**Crystals with the half-Heusler structure: density and volume per atom**

In this exercise we work with 18 crystals with the half-Heusler structure, whose density and volume per atom were computed at the r2SCAN level in the unnamed plane-wave code. Unlike the other columns, the mean atomic mass comes from the chemical formula, not from the calculations.

| crystal | mean atomic mass (u) | density (g/cm³) | volume per atom (Å³) |
|---|---|---|---|
| MgBeC | 15.1 | 2.5 | 9.941 |
| NiSiC | 32.9 | 5.2 | 10.521 |
| NiRuSi | 62.6 | 7.6 | 13.644 |
| NiPdSi | 64.4 | 7.5 | 14.246 |
| TaNiSi | 89.2 | 10.0 | 14.867 |
| ZrNiGe | 74.2 | 7.4 | 16.741 |
| AlGaPt | 97.3 | 9.4 | 17.216 |
| TiPdGe | 75.6 | 7.3 | 17.265 |
| CuGeAs | 70.4 | 6.6 | 17.615 |
| ZrCoSb | 90.6 | 8.1 | 18.598 |
| MnPdSb | 94.4 | 7.9 | 19.922 |
| LuNiSb | 118.5 | 9.8 | 20.097 |
| InCuSn | 99.0 | 7.7 | 21.349 |
| ZrPdSn | 105.5 | 8.2 | 21.412 |
| HfRhBi | 163.5 | 12.5 | 21.631 |
| YPtSn | 134.2 | 9.2 | 24.158 |
| LaNiBi | 135.5 | 9.0 | 25.126 |
| CaMgGe | 45.7 | 2.9 | 25.733 |

- Reading down the column, CaMgGe has the largest volume per atom, 25.733 Å³, and MgBeC the smallest, 9.941 Å³.
- Volume per atom and mean atomic mass tend to move together here, a larger volume per atom mostly coming with a higher mean atomic mass.
- Against the tendency, CaMgGe combines a larger volume per atom than AlGaPt (25.733 Å³ against 17.216 Å³) with a mean atomic mass that is lower (45.7 u against 97.3 u).
- Both InCuSn and HfRhBi have close values of volume per atom (21.349 Å³ and 21.631 Å³), yet InCuSn has a mean atomic mass of 99.0 u and HfRhBi one of 163.5 u.
- Among the crystals, 4 contain silicon. Their mean volume per atom is 13.320 Å³, while that of the others is 19.772 Å³.